I used the unnamed code with HSE06+D3(BJ) to calculate the density and volume per atom for 9 crystals that contain carbon. The table gives the values I obtained.

```
crystal,structure,density (g/cm³),volume per atom (Å³)
Te2H3C4NO,P-1,3.7,13.855
HSeC2,C2/c,2.9,14.720
H3Se2C4NO,P-1,2.8,13.034
H6Se4C13,P-1,2.6,13.374
SeC2S2N2,Pnma,2.4,19.146
CuH12C4N20F2,P4nc,2.1,9.058
H3C8NOF2,P2_1/c,1.8,10.460
H3C4O,P2_1/c,1.4,10.291
MgH6C2,P2_1/c,1.2,8.216
```

Of all the crystals in the table, Te2H3C4NO has the highest density (3.7 g/cm³) and MgH6C2 the lowest (1.2 g/cm³). In general I found that a higher density goes together with a larger volume per atom, but not in every case. I noticed at least one case that does not fit. With 3.7 g/cm³, the density of Te2H3C4NO is higher than the 2.4 g/cm³ of SeC2S2N2, but the volume per atom of Te2H3C4NO is smaller, at 13.855 Å³ against 19.146 Å³. The mean atomic mass divided by the volume per atom gives the density. If the mass is in u and the volume in Å³, the result times 1.6605 is the density in g/cm³.